### Table of band gaps for crystals with the cubic perovskite structure

Using the unnamed code with PBE+U, we calculated the band gaps for 9 crystals with the cubic perovskite structure. The table shows what came out. We list the mean atomic mass for reference. It is worked out from the formula, not from the calculations.

```
crystal  band gap (eV)  mean atomic mass (u)
YTiO3            0.000                  37.0
HfPbO3           2.393                  86.7
SnPbO3           1.044                  74.8
PbTiO3           2.020                  60.6
YFeO3            0.000                  38.5
YScO3            2.385                  36.4
YVO3             0.000                  37.6
PbZrO3           2.334                  69.3
YAlO3            2.860                  32.8
```

Knowing the band gap of a crystal here tells us little about its mean atomic mass. A similar band gap does not mean a similar mean atomic mass: HfPbO3 has 2.393 eV and YScO3 has 2.385 eV, but their mean atomic masses are 86.7 u and 36.4 u.